### Volumes per atom for a set of crystals of space group R3m that contain nitrogen

Calculations with PBEsol in VASP 6.6.1 gave the volumes per atom of 14 crystals of space group R3m that contain nitrogen, which are listed here. The mean atomic mass is not a calculated result but follows from the formula.

\begin{tabular}{lrr}
\hline
crystal & mean atomic mass (u) & volume per atom (Å³) \\
\hline
B5P3N2 & 17 & 9.311 \\
Zr3HfC3N & 63 & 12.414 \\
SnPbNCl & 94 & 20.947 \\
Sc2B3N5 & 19 & 8.795 \\
YSc2AlN4 & 33 & 11.230 \\
Ti4VC2N3 & 31 & 9.334 \\
Zr2Hf2CN3 & 74 & 11.809 \\
In7P3N4 & 68 & 19.331 \\
Al4InAs4N & 54 & 21.197 \\
Hf2Nb2CrN5 & 66 & 10.407 \\
Ti3VC2N2 & 31 & 9.341 \\
YSc2Ga2N5 & 39 & 11.076 \\
Zr2Nb3C2N3 & 53 & 11.254 \\
Hf4VCN4 & 83 & 10.952 \\
\hline
\end{tabular}

The volume per atom is mostly larger where the mean atomic mass is higher, though not in every case. The tendency does not hold for Hf4VCN4 and Al4InAs4N. Although Hf4VCN4 has the higher mean atomic mass, 83 u compared with 54 u, its volume per atom of 10.952 Å³ is smaller than the 21.197 Å³ of Al4InAs4N. Likewise, Hf2Nb2CrN5 has a higher mean atomic mass than YSc2AlN4 (66 u and 33 u, respectively), while the volume per atom of Hf2Nb2CrN5 (10.407 Å³) is smaller than that of YSc2AlN4 (11.230 Å³). Al4InAs4N and Zr2Nb3C2N3 have nearly the same mean atomic mass (54 u and 53 u), but their volume per atom differs clearly: 21.197 Å³ against 11.254 Å³. Of the crystals listed, Al4InAs4N has the largest volume per atom (21.197 Å³) and Sc2B3N5 the smallest volume per atom (8.795 Å³).